### Crystals of space group Pmm2 that contain tin compared by formation energy and lattice parameter a

The table lists the formation energy and lattice parameter a of 6 crystals of space group Pmm2 that contain tin, calculated with optB88-vdW in SIESTA.

```
crystal    formation energy (eV/atom)  a (Å)
In3Ni3Sn2                        0.19  4.658
Ni3Cu3Sn2                        0.00  4.300
ZrNbSn2O6                       -2.48  4.100
AlCu6Sn                         -0.06  4.274
Ni3Au3Sn2                        0.10  4.389
Ni3Pd3Sn2                       -0.19  4.486
```

As a tendency, the formation energy is higher where the lattice parameter a is larger. The tendency does not hold for Ni3Pd3Sn2 against Ni3Cu3Sn2. With a lattice parameter a of 4.486 Å against 4.300 Å, Ni3Pd3Sn2 still has a formation energy of -0.19 eV/atom, which is lower than the 0.00 eV/atom of Ni3Cu3Sn2. The lattice parameter a ranges from 4.100 Å for ZrNbSn2O6 to 4.658 Å for In3Ni3Sn2.